**The band gap, density and mean nearest-neighbour distance of crystals that contain phosphorus from calculations**

In this section we compare 9 crystals that contain phosphorus. With r2SCAN in VASP, we calculate their band gap, density and mean nearest-neighbour distance, which the table lists.

```
crystal             band gap (eV)  density (g/cm³)  mean nearest-neighbour distance (Å)
Au6AsPO8 (P23)                0.0             10.2                               1.9049
WP2 (C2/m)                    0.0              9.2                               2.3842
In2BSb2P (I-4m2)              0.0              5.5                               2.4745
CaFe2P2 (I4/mmm)              0.0              4.9                               2.3509
InBP2 (P-4m2)                 0.5              4.4                               2.2233
Al3InSb2AsP (Pmm2)            0.9              4.2                               2.5131
Al3Ga2InAs2P4 (Cm)            1.8              3.8                               2.3920
AlP2 (P6/mmm)                 0.0              3.2                               2.5123
Al3GaP4 (Cm)                  1.9              2.8                               2.3668
```

Most crystals follow one pattern here: the larger the band gap, the lower the density. The trend breaks for InBP2 and AlP2. Although the band gap of InBP2 is larger (0.5 eV, compared with 0.0 eV for AlP2), the density of InBP2 is higher (4.4 g/cm³, compared with 3.2 g/cm³). The mean density is 3.5 g/cm³ for the 4 crystals that contain aluminium, compared with 6.8 g/cm³ for the rest of the table. Of all the crystals here, Au6AsPO8 shows the highest density, at 10.2 g/cm³, while Al3GaP4 shows the lowest density, at 2.8 g/cm³.